## Crystals of space group P6_3mc: calculated minimum direct gaps

The following table gives the minimum direct gaps for 11 crystals of space group P6_3mc. These values come from HSE06@PBE calculations carried out in GPAW. The geometries entering these calculations had been relaxed with PBE. The column of mean atomic mass is determined by the formula, not by the calculations.

\begin{tabular}{lrr}
\hline
crystal & minimum direct gap (eV) & mean atomic mass (u) \\
\hline
ZrC & 1.379 & 51.62 \\
K6HgTe4 & 1.984 & 85.96 \\
Be2HgS3 & 2.003 & 52.47 \\
MgZnSe2 & 2.491 & 61.91 \\
K6MgTe4 & 2.648 & 69.94 \\
MgTe & 3.109 & 75.95 \\
MgSe & 3.436 & 51.64 \\
AlGa2N3 & 3.586 & 34.74 \\
MgS & 4.377 & 28.18 \\
MgO & 5.060 & 20.15 \\
ZrSiO4 & 6.463 & 30.55 \\
\hline
\end{tabular}

The minimum direct gap mostly decreases as the mean atomic mass increases. The trend does not hold for MgTe and ZrC. Although the mean atomic mass of MgTe is higher (75.95 u compared with 51.62 u), its minimum direct gap is larger, at 3.109 eV against 1.379 eV.